Formation energy, minimum optical phonon frequency and maximum zone-centre phonon frequency without LO shift of crystals of space group P4/mmm

The table below lists the formation energy, minimum optical phonon frequency and maximum zone-centre phonon frequency without LO shift of 7 crystals of space group P4/mmm, calculated with PBE in GPAW.

| crystal | formation energy (eV/atom) | min. optical phonon at Γ (cm⁻¹) | max. phonon at Γ, no LO shift (cm⁻¹) |
|---|---|---|---|
| Sr2InAgO4 | −1.7675 | −80 | 715 |
| FeSn2 | 0.1226 | 70 | 182 |
| FeGe2 | −0.0301 | 107 | 293 |
| NbMo | 0.1926 | 110 | 247 |
| ZrHfN2 | −1.7220 | 172 | 493 |
| TiGa | −0.4609 | 189 | 256 |
| FeSi2 | −0.3592 | 222 | 541 |

The formation energy ranged from −1.7675 eV/atom for Sr2InAgO4 to 0.1926 eV/atom for NbMo. The formation energy and the maximum zone-centre phonon frequency without LO shift mostly moved in opposite directions: where the formation energy was higher, the maximum zone-centre phonon frequency without LO shift was usually lower. An exception to this was found in FeGe2 compared with TiGa: −0.0301 eV/atom against −0.4609 eV/atom for the formation energy, which is higher for FeGe2, but 293 cm⁻¹ against 256 cm⁻¹ for the maximum zone-centre phonon frequency without LO shift, which is higher for FeGe2. Replacing one element by heavier members of its group gave the series FeSi2 −0.3592 eV/atom, FeGe2 −0.0301 eV/atom, FeSn2 0.1226 eV/atom. The formation energy increased at each step. In the phonon table, negative frequencies stood for imaginary ones, which meant that the structure was not stable in this form.